**Computed extinction coefficient at 589 nm and lattice parameter b for crystals of space group Amm2**

Calculations with r2SCAN in VASP 6.6.1 were carried out for 8 crystals of space group Amm2. The resulting extinction coefficient at 589 nm and lattice parameter b are summarized in the table.

| crystal | extinction coefficient at 589 nm | b (Å) |
|---|---|---|
| AlAgSe2 | 0.246 | 8.12 |
| Zn2Cu4GeSnSe8 | 0.680 | 7.97 |
| Li8GeSnO8 | 0.000 | 7.94 |
| Ba3CdO4 | 0.226 | 7.86 |
| ScB3N4 | 0.078 | 7.10 |
| TaTlF8 | 0.000 | 6.62 |
| NbTlF8 | 0.000 | 6.56 |
| VTlF8 | 0.000 | 6.21 |

In most cases, the lattice parameter b is larger where the extinction coefficient at 589 nm is higher. An exception to this tendency is provided by ScB3N4 and Li8GeSnO8: ScB3N4 has the higher extinction coefficient at 589 nm of the two (0.078 against 0.000), yet its lattice parameter b (7.10 Å) is smaller than that of Li8GeSnO8 (7.94 Å). Averaged over the 3 crystals that contain fluorine, the extinction coefficient at 589 nm is 0.000. For the other crystals, the average is 0.246.